For 20 crystals that contain yttrium, we calculated the band gaps. The calculations used PBEsol and were carried out in CP2K 2026.2. A separate method, r2SCAN, was used to relax the structures first. No calculation was needed for the mean atomic mass. The chemical formula fixes it.

```json
[
  {"crystal": "YSc2In2N5", "structure": "Imm2", "band gap (eV)": 1.16, "mean atomic mass (u)": 48},
  {"crystal": "YOs2", "structure": "P6_3/mmc", "band gap (eV)": 0.00, "mean atomic mass (u)": 156},
  {"crystal": "LaYAl2O6", "structure": "P4/mmm", "band gap (eV)": 2.97, "mean atomic mass (u)": 38},
  {"crystal": "LaYAl2O6", "structure": "R32", "band gap (eV)": 4.51, "mean atomic mass (u)": 38},
  {"crystal": "YScGa2O6", "structure": "P-3m1", "band gap (eV)": 2.55, "mean atomic mass (u)": 37},
  {"crystal": "Y2Pt2GeSn", "structure": "P-4m2", "band gap (eV)": 0.00, "mean atomic mass (u)": 127},
  {"crystal": "LaYSe3", "structure": "Pnma", "band gap (eV)": 1.74, "mean atomic mass (u)": 93},
  {"crystal": "Y2SiGeO7", "structure": "Cm", "band gap (eV)": 4.43, "mean atomic mass (u)": 36},
  {"crystal": "YAl2", "structure": "cubic Laves", "band gap (eV)": 0.00, "mean atomic mass (u)": 48},
  {"crystal": "YPtSn", "structure": "half-Heusler", "band gap (eV)": 0.00, "mean atomic mass (u)": 134},
  {"crystal": "Y4AsPSe3", "structure": "P-6m2", "band gap (eV)": 0.00, "mean atomic mass (u)": 78},
  {"crystal": "La3Y3Ta2O14", "structure": "C2", "band gap (eV)": 3.63, "mean atomic mass (u)": 58},
  {"crystal": "YZn2", "structure": "P6_3/mmc", "band gap (eV)": 0.00, "mean atomic mass (u)": 73},
  {"crystal": "YScNb2O8", "structure": "P2", "band gap (eV)": 3.58, "mean atomic mass (u)": 37},
  {"crystal": "Y4HfSi3O14", "structure": "R-3m", "band gap (eV)": 3.90, "mean atomic mass (u)": 38},
  {"crystal": "Y2ScIn3N6", "structure": "C2", "band gap (eV)": 1.25, "mean atomic mass (u)": 54},
  {"crystal": "Y4S3O3", "structure": "P2/m", "band gap (eV)": 0.75, "mean atomic mass (u)": 50},
  {"crystal": "YPO4", "structure": "I4_1/amd", "band gap (eV)": 5.74, "mean atomic mass (u)": 31},
  {"crystal": "YAgGe", "structure": "P-62m", "band gap (eV)": 0.00, "mean atomic mass (u)": 90},
  {"crystal": "Na3YBr6", "structure": "Fm-3m", "band gap (eV)": 3.03, "mean atomic mass (u)": 64}
]
```

Crystals that contain oxygen number 9 here. They have a mean band gap of 3.56 eV, while the others have one of 0.65 eV. There is a clear tendency here. The band gap is usually smaller when the mean atomic mass is higher. LaYSe3 and YAl2 go against this tendency. LaYSe3 has the higher mean atomic mass, 93 u against 48 u. Yet its band gap is larger, 1.74 eV against 0.00 eV.